## Formation energy, volume per atom and density of crystals of space group P3m1

For 15 crystals of space group P3m1 we calculated the formation energy, volume per atom and density with PBE, using ABINIT, and collected the results in the table below. Keep in mind that the mean atomic mass is fixed by the formula alone and is not a calculated result.

| crystal | mean atomic mass (u) | formation energy (eV/atom) | volume per atom (Å³) | density (g/cm³) |
|---|---|---|---|---|
| MgSiN2 | 20 | -0.82 | 11.1 | 3.00 |
| YScO3 | 36 | -3.43 | 12.6 | 4.81 |
| Nb2CN | 53 | -0.38 | 13.7 | 6.40 |
| TiAlCu | 46 | -0.08 | 15.0 | 5.11 |
| Y2MgAu2Sn | 119 | -0.69 | 24.0 | 8.25 |
| Zn2Cd3HgS6 | 72 | -0.59 | 24.2 | 4.93 |
| Si5GeSn2 | 56 | 0.14 | 24.5 | 3.82 |
| Ga2SbP | 73 | -0.20 | 25.3 | 4.79 |
| HfTi3O8 | 38 | -3.07 | 26.0 | 2.40 |
| Zn2Cd3HgSe6 | 95 | -0.56 | 27.8 | 5.68 |
| SiSn | 73 | 0.22 | 27.9 | 4.36 |
| HfTiSn2O8 | 49 | -2.18 | 28.5 | 2.88 |
| HgZnTe2 | 130 | -0.28 | 33.2 | 6.53 |
| Zn2Cd3HgTe6 | 120 | -0.39 | 34.2 | 5.81 |
| AlInBi2 | 140 | 0.06 | 36.7 | 6.34 |

Across the table, a higher mean atomic mass tends to go with a larger volume per atom. Y2MgAu2Sn and HfTiSn2O8 go against this tendency. Y2MgAu2Sn has the higher mean atomic mass of the two (119 u against 49 u), yet its volume per atom (24.0 Å³) is smaller than that of HfTiSn2O8 (28.5 Å³). The volume per atom increases steadily as one element moves down its group of the periodic table: Zn2Cd3HgS6 24.2 Å³, Zn2Cd3HgSe6 27.8 Å³, Zn2Cd3HgTe6 34.2 Å³.